**Table of surface energy and mean nearest-neighbour distance for films with (110) faces that contain magnesium**

Calculations with MACE-MPA-0 in MACE give the surface energy and mean nearest-neighbour distance of the 8 films with (110) faces that contain magnesium shown in the table.

```
crystal        crystal structure    film  surface energy (J/m²)  mean nearest-neighbour distance (Å)
Mg3ZnS4(110)              P4/mmm  10.2 Å                  0.344                               2.5113
Mg2ZnPd(110)             Heusler  11.4 Å                  0.851                               2.7436
Mg2TaPt3(110)             P4/mmm   8.1 Å                  1.582                               2.7403
Mg2CdAu(110)             Heusler   9.4 Å                  0.575                               2.8573
LaCeMg2(110)             Heusler   5.4 Å                  0.690                               3.2010
MgRh(110)              CsCl type   6.5 Å                  1.483                               2.6780
Mg3Zn2O5(110)             I4/mmm   4.3 Å                  0.701                               2.1256
MgIn(110)                 P4/mmm  11.6 Å                  0.506                               3.1702
```

The mean nearest-neighbour distance ranges from 2.1256 Å for Mg3Zn2O5(110) to 3.2010 Å for LaCeMg2(110). Surface energy and mean nearest-neighbour distance are not clearly related in these crystals. The surface energy of LaCeMg2(110) (0.690 J/m²) is close to that of Mg3Zn2O5(110) (0.701 J/m²), while the mean nearest-neighbour distance is 3.2010 Å and 2.1256 Å respectively.